9 crystals of space group Cmmm listed. Their mean nearest-neighbour distance and linear thermal expansion coefficient at 300 K were calculated with PET-OMAD-S, run in UPET.

| crystal | mean nearest-neighbour distance (Å) | linear thermal expansion at 300 K (×10⁻⁶/K) |
|---|---|---|
| Si2SnPbO8 | 1.8464 | 5.01 |
| TiSi3O8 | 1.7925 | 4.87 |
| TiTaAl6 | 2.6960 | 11.88 |
| Al3Ni5 | 2.4315 | 11.41 |
| TaW3 | 2.7296 | 5.14 |
| Si2GeSnO8 | 1.8241 | 4.87 |
| TiAl3 | 2.7269 | 9.60 |
| ScAlIn2N4 | 2.1817 | 12.83 |
| Si3GeO8 | 1.7812 | 4.57 |

Largest value of mean nearest-neighbour distance is for TaW3 (2.7296 Å). Smallest is for Si3GeO8 (1.7812 Å). Where the mean nearest-neighbour distance is larger, the linear thermal expansion coefficient at 300 K is mostly larger as well. TaW3 is an exception with respect to ScAlIn2N4. Its mean nearest-neighbour distance is larger (2.7296 Å against 2.1817 Å), but its linear thermal expansion coefficient at 300 K is smaller (5.14 ×10⁻⁶/K against 12.83 ×10⁻⁶/K).